**Table of maximum zone-centre phonon frequency without LO shift and band gap: crystals that contain carbon**

The table gives maximum zone-centre phonon frequency without LO shift and band gap for 11 crystals that contain carbon, calculated with HSE06+D3 in VASP.

```json
[
  {"crystal": "Te2C (P4_2/mnm)", "max. phonon at Γ, no LO shift (cm⁻¹)": 1137.80, "band gap (eV)": 1.7},
  {"crystal": "Te2C (Pa-3)", "max. phonon at Γ, no LO shift (cm⁻¹)": 1132.28, "band gap (eV)": 2.1},
  {"crystal": "AuCN (P6mm)", "max. phonon at Γ, no LO shift (cm⁻¹)": 2362.26, "band gap (eV)": 2.4},
  {"crystal": "Au2C2SN2O (Pm)", "max. phonon at Γ, no LO shift (cm⁻¹)": 2327.17, "band gap (eV)": 3.0},
  {"crystal": "C11F7 (C2/m)", "max. phonon at Γ, no LO shift (cm⁻¹)": 2349.88, "band gap (eV)": 3.1},
  {"crystal": "CS2 (P4_2/mnm)", "max. phonon at Γ, no LO shift (cm⁻¹)": 1552.96, "band gap (eV)": 4.1},
  {"crystal": "H4CN2O (P-42_1m)", "max. phonon at Γ, no LO shift (cm⁻¹)": 3640.40, "band gap (eV)": 6.7},
  {"crystal": "CO2 (Cmce)", "max. phonon at Γ, no LO shift (cm⁻¹)": 2452.30, "band gap (eV)": 8.3},
  {"crystal": "CO2 (R-3c)", "max. phonon at Γ, no LO shift (cm⁻¹)": 2468.96, "band gap (eV)": 8.4},
  {"crystal": "CO2 (Pa-3)", "max. phonon at Γ, no LO shift (cm⁻¹)": 2454.92, "band gap (eV)": 8.6},
  {"crystal": "H3CF (P2_1/c)", "max. phonon at Γ, no LO shift (cm⁻¹)": 3185.55, "band gap (eV)": 9.0}
]
```

A higher maximum zone-centre phonon frequency without LO shift tends to go with a larger band gap, though not in every case. Not every pair follows the tendency. AuCN has a higher maximum zone-centre phonon frequency without LO shift than CS2 (2362.26 cm⁻¹ and 1552.96 cm⁻¹), but its band gap is smaller (2.4 eV and 4.1 eV). Taking the 5 crystals that contain oxygen, the band gap averages 7.0 eV, against 3.7 eV for the remainder.